Crystals of space group R3m: transverse speed of sound, volume per atom and density

This table holds calculated transverse speed of sound, volume per atom and density for 11 crystals of space group R3m. The method was SevenNet-l3i5, and the program was SevenNet.

```
crystal     transverse speed of sound (km/s)  volume per atom (Å³)  density (g/cm³)
VWN                                      1.8                 11.45           12.028
Ta3Nb3Fe7                                2.5                 14.12           10.966
HfVCN                                    3.8                 10.46           10.134
Ti3TaCo8                                 2.7                 12.34            8.927
Hg7SeS6                                  1.4                 27.61            7.199
InTlSeS                                  1.6                 26.35            6.779
CaZrCu2Sn2                               2.2                 21.63            6.345
AlIn4N5                                  2.9                 15.01            6.155
Ga7As5N2                                 2.1                 20.03            5.275
NbCu3Se3S                                1.8                 22.74            5.043
AlBN2                                    5.5                  8.38            3.259
```

The transverse speed of sound spans from 1.4 km/s for Hg7SeS6 to 5.5 km/s for AlBN2. In most cases, where the volume per atom is larger, the transverse speed of sound is lower. Compare AlIn4N5 and VWN. AlIn4N5 has the larger volume per atom, 15.01 Å³ against 11.45 Å³. Its transverse speed of sound, 2.9 km/s, is still higher than the 1.8 km/s of VWN.